Computed density and lattice parameter a for crystals of the CsCl type

For 8 crystals of the CsCl type, the density and lattice parameter a were calculated with HSE06 using the unnamed plane-wave code and are given below.

| crystal | density (g/cm³) | a (Å) |
|---|---|---|
| PbTe | 8.89 | 3.969 |
| PbSe | 9.01 | 3.750 |
| SnSe | 6.84 | 3.634 |
| InPd | 10.50 | 3.271 |
| GaPd | 9.95 | 3.086 |
| AlPt | 12.81 | 3.065 |
| VW | 13.66 | 3.056 |
| NiPt | 16.43 | 2.949 |

Crystals with a higher density tend to have a smaller lattice parameter a. The trend does not hold for PbTe and SnSe. Although the density of PbTe is higher (8.89 g/cm³ versus 6.84 g/cm³), its lattice parameter a, 3.969 Å, is larger than that of SnSe, 3.634 Å.